Calculated work function, density of states near the Fermi level and net spin moment per atom for sheets that contain vanadium

The table lists work function, density of states near the Fermi level and net spin moment per atom for 8 sheets that contain vanadium, calculated with LDA in CP2K 2026.2. Geometries come from a prior relaxation with PBE+D3(BJ).

| crystal | form | work function (eV) | DOS within 0.2 eV of the Fermi level (states/eV per atom) | net moment per atom (μB) |
|---|---|---|---|---|
| VBrO | 2 layers | 5.2 | 0.8 | 0.667 |
| VClO | 2 layers | 5.4 | 0.8 | 0.667 |
| VSnSe4 | 2 layers | 5.6 | 0.5 | 0.139 |
| VSn2Se3S3 | single layer | 5.7 | 0.3 | 0.053 |
| VSnSeS3 | 2 layers | 5.8 | 0.5 | 0.129 |
| V2CO2 | 2 layers | 5.8 | 0.8 | 0.141 |
| VSn2S6 | 2 layers | 6.1 | 0.3 | 0.101 |
| VS2 | 4 layers | 6.2 | 0.7 | 0.220 |

VSnSe4 and V2CO2 have nearly the same net spin moment per atom (0.139 μB and 0.141 μB) but a clearly different density of states near the Fermi level (0.5 states/eV per atom and 0.8 states/eV per atom). In most cases a crystal with a larger net spin moment per atom also has a higher density of states near the Fermi level. The trend does not hold for VS2 and V2CO2. VS2 has the larger net spin moment per atom, 0.220 μB against 0.141 μB, but its density of states near the Fermi level is lower, 0.7 states/eV per atom against 0.8 states/eV per atom.